**Maximum atomic spin moments of selected crystals of the Cu3Au type**

Below are 10 crystals of the Cu3Au type with their maximum atomic spin moments. The values come from SCAN calculations in VASP 6.6.1. All structures were first relaxed using PBE. The mean atomic mass is fixed by the formula and is not an output of the calculations.

| crystal | mean atomic mass (u) | max. spin moment of an atom (μB) |
|---|---|---|
| MnNi3 | 57.75 | 3.6 |
| FePt3 | 160.27 | 3.6 |
| FePd3 | 93.78 | 3.5 |
| FeNi3 | 57.98 | 3.2 |
| Mn3Pt | 89.97 | 3.1 |
| Fe3Pt | 90.65 | 3.0 |
| FeCo3 | 58.16 | 2.9 |
| Fe3Ni | 56.56 | 2.8 |
| Ni3Pt | 92.79 | 0.9 |
| NbNi3 | 67.25 | 0.4 |

The mean atomic mass and the maximum atomic spin moment appear unrelated for these crystals.